This section treats 6 point defects in crystals that contain magnesium. The table gives their gap between filled and empty levels and maximum shift of a host atom, each computed with PW91 in SIESTA 5.4.2.

| crystal | crystal structure | defect | gap between filled and empty levels (eV) | max. shift of a host atom (Å) |
|---|---|---|---|---|
| Mg2ZnCdO4 | P3m1 | Mg vacancy (site 2 of 2), cell of 31 atoms | 0.00 | 0.276 |
| MgZnO2 | R-3m | Zn vacancy, cell of 27 atoms | 0.00 | 0.146 |
| MgCO3 | R-3c | Mg vacancy, cell of 39 atoms | 0.00 | 0.134 |
| Li6MgCl8 | Fm-3m | Cl vacancy (5-fold site), cell of 29 atoms | 0.58 | 0.222 |
| CaMgZnO3 | P3m1 | O vacancy (next to 3 Mg and 1 Zn), cell of 23 atoms | 1.29 | 0.289 |
| MgZn5O6 | P3m1 | O vacancy (site 1 of 6), cell of 35 atoms | 1.35 | 0.294 |

On the whole, the maximum shift of a host atom grows with the gap between filled and empty levels, although the trend admits exceptions. The Cl vacancy in Li6MgCl8 and the Mg vacancy in Mg2ZnCdO4 depart from the trend. With a gap between filled and empty levels of 0.58 eV, the Cl vacancy in Li6MgCl8 exceeds the Mg vacancy in Mg2ZnCdO4 (0.00 eV), yet the maximum shift of a host atom of the Cl vacancy in Li6MgCl8, 0.222 Å, is smaller than that of the Mg vacancy in Mg2ZnCdO4, 0.276 Å. For the maximum shift of a host atom, the O vacancy in MgZn5O6 marks the upper end of the table at 0.294 Å, and the Mg vacancy in MgCO3 marks the lower end at 0.134 Å.